Computed values: change in volume per atom and distance to the site's neighbours of point defects in crystals that contain niobium

VASP was used with PBEsol to calculate the change in volume per atom and distance to the site's neighbours of 6 point defects in crystals that contain niobium. The table gives the results.

```
crystal   crystal structure                                               defect  change in volume (%)  mean distance to neighbours (Å)
TaNbSi2                Pmm2                                             6.25% Ga                  0.10                             2.84
NbN                 WC type  5.56% Sn, +0.75% biaxial strain in the (0001) plane                  0.81                             2.37
TaNbO5                 Pmm2                                                10% N                  0.93                             1.98
TaNb4N5                Amm2                                                10% F                  2.17                             2.34
Nb3Sn                 Pm-3n                                             16.7% Zr                  2.78                             3.10
Ti3Nb2N5             I4/mmm                                                10% P                  5.59                             2.23
```

Nb3Sn with 16.7% Zr has the largest distance to the site's neighbours in the table, at 3.10 Å. TaNbO5 with 10% N has the smallest, at 1.98 Å. Sorting by the distance to the site's neighbours does not sort the change in volume per atom in any clear way.